## A table of net spin moment per atom and mean nearest-neighbour distance for sheets that contain cobalt

The table below lists the net spin moment per atom and mean nearest-neighbour distance of 8 sheets that contain cobalt, calculated with rev-vdW-DF2 in VASP.

| crystal | form | net moment per atom (μB) | mean nearest-neighbour distance (Å) |
|---|---|---|---|
| Cr3CoS4Br4 | single layer | 0.8 | 2.368 |
| CoNiBr4 | 2 layers | 0.8 | 2.537 |
| CoSb2Te4 | 2 layers | 0.2 | 2.841 |
| CoC2S2N2 | 2 layers | 0.1 | 1.406 |
| CoO2 | turned 180°, O over O | 0.3 | 1.867 |
| CoI2 | parallel, I over a deeper I | 0.3 | 2.649 |
| CoSnCl6 | 2 layers | 0.4 | 2.419 |
| CoCl2 | 2 layers | 1.0 | 2.415 |

There is no clear tendency between net spin moment per atom and mean nearest-neighbour distance among these crystals. Among these crystals, CoC2S2N2 has the smallest mean nearest-neighbour distance (1.406 Å) and CoSb2Te4 the largest (2.841 Å).